The table below lists the minimum direct gaps of 13 crystals that contain phosphorus, calculated with LDA in ABINIT. The crystal structures used in these calculations had previously been relaxed with PBEsol. The mean atomic mass is determined by the formula of each crystal and is therefore independent of the calculations.

```
crystal        structure  minimum direct gap (eV)  mean atomic mass (u)
BPO4              P3_121                      7.2                  17.6
LiPN2              I-42d                      4.5                  16.5
LiZnPS4              I-4                      2.9                  33.1
K2TaPO6            Fm-3m                      2.8                  38.6
CuPN2              I-42d                      2.1                  30.6
Ca2PCl              P3m1                      1.9                  36.6
Al2GaP3            I-4m2                      1.7                  36.1
Al2GaAsP2          I-4m2                      1.6                  43.4
Al2BP3              P3m1                      1.2                  26.3
Al2Ga2InP5         I-4m2                      1.2                  46.3
Ga3InP4              R3m                      0.9                  56.0
NaZnP       half-Heusler                      0.5                  39.8
AlGaSbP             Pmm2                      0.3                  62.4
```

Crystals with a larger minimum direct gap tend to have a lower mean atomic mass, although the trend is not without exceptions. One departure from the trend concerns K2TaPO6 and Al2BP3. With 2.8 eV against 1.2 eV, K2TaPO6 has the larger minimum direct gap, but its mean atomic mass (38.6 u) is higher than that of Al2BP3 (26.3 u). Crystals that contain gallium, 5 in number, show a mean minimum direct gap of 1.1 eV, while the others show 2.9 eV.